**Calculated work function, surface energy and mean nearest-neighbour distance for films with (110) faces that contain carbon**

Using VASP with r2SCAN, the work function, surface energy and mean nearest-neighbour distance were calculated for 15 films with (110) faces that contain carbon, and the results are collected in the table below.

| crystal | crystal structure | film | work function (eV) | surface energy (J/m²) | mean nearest-neighbour distance (Å) |
|---|---|---|---|---|---|
| TaNb2CN2(110) | I4mm | 4.4 Å | 3.25 | 1.32 | 2.14 |
| ZrTi2CN2(110) | I4mm | 6.6 Å | 2.86 | 1.51 | 2.10 |
| TiVCN(110) | P4/mmm | 6.2 Å | 3.51 | 1.52 | 2.03 |
| TiNbC2(110) | P4/mmm | 8.8 Å | 3.83 | 1.55 | 2.13 |
| HfNbC2(110) | P4/mmm | 9.1 Å | 3.48 | 1.57 | 2.20 |
| HfTiCN(110) | P4/mmm | 8.8 Å | 3.03 | 1.61 | 2.13 |
| TiTaC2(110) | P4/mmm | 8.8 Å | 3.79 | 1.64 | 2.13 |
| Si3C(110) | Imm2 | 6.5 Å | 4.71 | 1.65 | 1.86 |
| HfTiNbC3(110) | I4mm | 6.7 Å | 3.71 | 1.65 | 2.16 |
| ZrHf2CN2(110) | I4mm | 6.8 Å | 2.51 | 1.70 | 2.22 |
| Ge3C2(110) | Imm2 | 4.9 Å | 4.67 | 1.76 | 1.99 |
| Mo6C5(110) | C2/m | 8.8 Å | 3.98 | 1.81 | 2.00 |
| Nb2Cr2CN(110) | P4mm | 4.3 Å | 3.93 | 2.10 | 2.06 |
| W6C5(110) | C2/m | 8.7 Å | 4.30 | 2.20 | 2.02 |
| TaC(110) | zinc blende | 10.2 Å | 3.99 | 2.40 | 2.04 |

Among these crystals, the work function is largest for Si3C(110) (4.71 eV) and smallest for ZrHf2CN2(110) (2.51 eV). On the whole, the work function tends to be smaller where the mean nearest-neighbour distance is larger. HfTiNbC3(110) and ZrTi2CN2(110) go against this tendency. HfTiNbC3(110) has the larger mean nearest-neighbour distance of the two (2.16 Å against 2.10 Å), but its work function (3.71 eV) is larger than that of ZrTi2CN2(110) (2.86 eV).